Here the calculated elastic constant C13 and Debye temperature are shown for 15 crystals of space group R3m. The values come from PBEsol calculations carried out in CP2K.

```
crystal	C13 (GPa)	elastic Debye temperature (K)
RbBrO3	10.72	240
RbClO3	10.92	236
RbIO3	14.20	260
GePbTeS	27.26	211
GeSnTeS	27.80	246
GeSe	28.52	280
Cd4HgTe5	28.64	157
Ge4TeSe3	28.82	258
HgZnTe2	29.48	166
GeS	31.27	353
SnTe	32.70	223
Si11Ge3	36.18	535
SnPbSeS	41.95	241
CdPbTeSe	41.96	185
KNbO3	68.61	406
```

There is no clear connection here between the elastic constant C13 and the Debye temperature. The series RbClO3 236 K, RbBrO3 240 K, RbIO3 260 K differs only in one element, taken further down the same group each time. Along it, the Debye temperature increases at every step.

Not every crystal considered here is necessarily one that can be made, and calculations like these do not settle the question. Some exist only on paper.